Covered here: 9 crystals that contain nitrogen, each with its electronic permittivity and minimum optical phonon frequency as calculated by PBEsol in the unnamed code.

```
crystal      structure  electronic relative permittivity  min. optical phonon at Γ (cm⁻¹)
CuAg2C3S3N3         Cm                               4.2                             39.7
Th2SN2          I4/mmm                               8.6                             57.6
Zr3N4            I-43d                               7.4                             60.3
Zr2SN2        P6_3/mmc                               9.8                             73.8
Y2ScInN4          C2/m                               9.5                            109.8
HfSi2N4            R3m                               7.3                            118.7
Al2GaInN4         Pmm2                               5.7                            118.8
Sc6AsN5           P31m                               8.0                            133.7
BC2N            P222_1                               5.7                            687.8
```

Between minimum optical phonon frequency and electronic permittivity, the table shows no evident link. At 687.8 cm⁻¹, the minimum optical phonon frequency of BC2N is the highest listed. CuAg2C3S3N3 sits at the other end with 39.7 cm⁻¹.